## A table of distance to the site's neighbours, gap between filled and empty levels and substitution energy for selenium-doped crystals

Using the unnamed code with PBEsol, the distance to the site's neighbours, gap between filled and empty levels and substitution energy were calculated for 20 selenium-doped crystals. The table below shows what came out.

| crystal | crystal structure | defect | mean distance to neighbours (Å) | gap between filled and empty levels (eV) | substitution energy (eV) |
|---|---|---|---|---|---|
| CuInS2 | I-42d | Se-doped, cell of 32 atoms | 2.6698 | 0.000 | 2.21 |
| AlIn3Sb3N | R3m | Se-doped, +1.2% biaxial strain in the (0001) plane, cell of 32 atoms | 2.5445 | 0.000 | -1.95 |
| NbP | I4_1md | Se-doped, cell of 36 atoms | 2.5706 | 0.000 | 0.48 |
| AuBr | – | Se-doped, sheet, cell of 36 atoms | 2.3790 | 0.000 | 0.98 |
| Zn2PN3 | Cmc2_1 | Se-doped, cell of 36 atoms | 2.3079 | 0.000 | 3.92 |
| AlN | zinc blende | Se-doped, cell of 54 atoms | 2.2723 | 0.000 | 4.88 |
| GaIn3BiAs3 | Amm2 | Se-doped, cell of 32 atoms | 2.7558 | 0.000 | -0.24 |
| AlIn5N6 | P3m1 | Se-doped, cell of 36 atoms | 2.5802 | 0.000 | 0.65 |
| ZnSnAs2 | I-42d | Se-doped, cell of 32 atoms | 2.6305 | 0.000 | -0.03 |
| NiF2 | rutile | Se-doped, −0.8% biaxial strain in the (001) plane, cell of 24 atoms | 2.2021 | 0.055 | 4.32 |
| TlAg2I3 | Cmcm | Se-doped, cell of 24 atoms | 2.5269 | 0.190 | 1.59 |
| MgZn3O4 | P3m1 | Se-doped, cell of 32 atoms | 2.3420 | 0.335 | 3.19 |
| In2S3 | R-3c | Se-doped, cell of 40 atoms | 2.7025 | 0.375 | 0.27 |
| ZnO | rock salt | Se-doped, cell of 54 atoms | 2.3620 | 0.499 | 4.04 |
| Sc2S3 | Fddd | Se-doped, cell of 40 atoms | 2.6550 | 0.778 | 0.48 |
| Sr2TiO4 | I4/mmm | Se-doped, cell of 35 atoms | 2.3893 | 1.519 | 6.08 |
| Ga2TeS2 | I4_1md | Se-doped, cell of 30 atoms | 2.3689 | 1.963 | -0.34 |
| PbTiO3 | P4mm | Se-doped, cell of 40 atoms | 2.0059 | 2.027 | 7.71 |
| Si3N4 | P31c | Se-doped, cell of 28 atoms | 1.9581 | 2.369 | 7.55 |
| ZnWO4 | P2/c | Se-doped, cell of 24 atoms | 2.3509 | 2.384 | 3.89 |

- Comparing any two crystals in the table, the one with the larger distance to the site's neighbours will usually have the lower substitution energy. This is a general pattern rather than a rule without exceptions.
- We can see an exception when we compare Se-doped CuInS2 with Se-doped Ga2TeS2. Se-doped CuInS2 has the larger distance to the site's neighbours (2.6698 Å against 2.3689 Å), and yet its substitution energy of 2.21 eV is higher than the -0.34 eV of Se-doped Ga2TeS2.
- We find another exception in Se-doped Sr2TiO4 and Se-doped MgZn3O4. Although the distance to the site's neighbours is larger for Se-doped Sr2TiO4 (2.3893 Å) than for Se-doped MgZn3O4 (2.3420 Å), the substitution energy of Se-doped Sr2TiO4, 6.08 eV, is higher than that of Se-doped MgZn3O4, which is 3.19 eV.

We treat the defects as neutral, and we give their energies for an exchange of atoms with the pure elements.